Summary of density and minimum direct gap for crystals that contain tin

Calculations with rVV10 in the unnamed code were carried out for 13 crystals that contain tin, and the resulting density and minimum direct gap are collected below.

```
crystal	density (g/cm³)	minimum direct gap (eV)
SnPbO2 (Cm)	7.762	1.5
SnPbO2 (P4mm)	7.593	1.9
Sn2Pb6Te3Se5 (Pm)	7.307	0.2
SnPbF4 (P4/nmm)	6.779	3.3
CdSn3O4 (P4mm)	5.941	1.3
GeSnO4 (P-3m1)	5.610	1.5
Ge2Sn2Se3S (Pm)	5.156	0.9
MgSn3O4 (P4mm)	5.034	1.8
SnPbCl4 (P4/nmm)	4.839	2.2
CdSn5S6 (Cmm2)	4.739	0.4
GeSnSb4S8 (C2/m)	4.489	0.4
ZrSn3S8 (P-3m1)	4.152	1.4
SnH20Se2C8Cl4 (P2_1/c)	2.174	2.3
```

For the crystals listed, the minimum direct gap shows no clear dependence on the density. Among the 5 crystals that contain lead, the density averages 6.856 g/cm³, against 4.662 g/cm³ among the others.